Computed ionisation energy, electron affinity, minimum direct gap and mean nearest-neighbour distance of films that contain phosphorus

Using Quantum ESPRESSO with PBE, we calculated the ionisation energy, electron affinity, minimum direct gap and mean nearest-neighbour distance of 9 films that contain phosphorus, and the results are collected in the table.

| crystal | crystal structure | film | ionisation energy (eV) | electron affinity (eV) | minimum direct gap (eV) | mean nearest-neighbour distance (Å) |
|---|---|---|---|---|---|---|
| AlP(110) | zinc blende | 11.7 Å | 5.7 | 4.4 | 1.7 | 2.36 |
| Ga2PN(11-20) | P3m1 | 5.3 Å | 5.4 | 4.4 | 1.2 | 2.02 |
| Al5As4P(11-20) | R3m | 8.0 Å | 5.4 | 4.2 | 1.5 | 2.43 |
| Al2InSbP2(010) | – | 12 Å, Sb at the surface | 4.4 | 4.1 | 0.9 | 2.43 |
| In5As2P3(100) | I-4m2 | 8.6 Å | 5.0 | 4.1 | 1.0 | 2.59 |
| AlInSbP(11-20) | P3m1 | 8.5 Å | 4.9 | 3.9 | 1.3 | 2.51 |
| AlIn4P5(11-20) | R3m | 4.1 Å | 5.5 | 3.6 | 2.0 | 2.45 |
| Sr2MgZnP2F2(100) | – | 8 Å, Mg at the surface | 3.5 | 2.8 | 0.8 | 2.41 |
| AlPO4(100) | I-4 | 5.1 Å | 8.4 | 2.7 | 5.7 | 1.59 |

Comparing minimum direct gap with electron affinity across the entries reveals no clear pattern.